Calculated change in volume per atom, density of states near the Fermi level and distance to the site's neighbours for point defects in crystals that contain nitrogen

This table lists the change in volume per atom, density of states near the Fermi level and distance to the site's neighbours of 10 point defects in crystals that contain nitrogen, calculated with PBEsol in Quantum ESPRESSO.

| crystal | crystal structure | defect | change in volume (%) | DOS within 0.4 eV of the Fermi level (states/eV per atom) | mean distance to neighbours (Å) |
|---|---|---|---|---|---|
| YSc7N8 | C2/m | 12.5% O | -0.5 | 0.1 | 2.3095 |
| Al2In2PN3 | Pmm2 | 16.7% Ge | 9.6 | 0.3 | 2.3968 |
| Zr4Hf3C2N5 | I4mm | 20% O | 0.0 | 0.3 | 2.2986 |
| Zr4CN3 | Pm-3m | 12.5% Pb | 5.0 | 0.3 | 2.4466 |
| TaNb3N4 | P-6m2 | 25% O | 1.5 | 0.4 | 2.2694 |
| Ti2NbN3 | Immm | 10% W, −2% biaxial strain in the (010) plane | 0.6 | 0.4 | 2.1362 |
| ZrTiTaN3 | P3m1 | V-doped, cell of 24 atoms | -1.3 | 0.4 | 2.1456 |
| MoN | P6_3mc | 12.5% S | 5.7 | 0.4 | 2.3269 |
| TiNbN2 | I4_1/amd | 25% S | 20.4 | 0.5 | 2.4854 |
| Nb3VC2N2 | P3m1 | 25% Cl | 6.2 | 0.6 | 2.6217 |

Crystals with a larger change in volume per atom tend to have a larger distance to the site's neighbours as well, although the relation is not strict. One case that departs from this is TaNb3N4 with 25% O, whose change in volume per atom of 1.5 % exceeds the -0.5 % of YSc7N8 with 12.5% O, while its distance to the site's neighbours of 2.2694 Å is smaller than the 2.3095 Å of YSc7N8 with 12.5% O. TiNbN2 with 25% S shows the largest change in volume per atom in the set, 20.4 %, while V-doped ZrTiTaN3 shows the smallest, -1.3 %.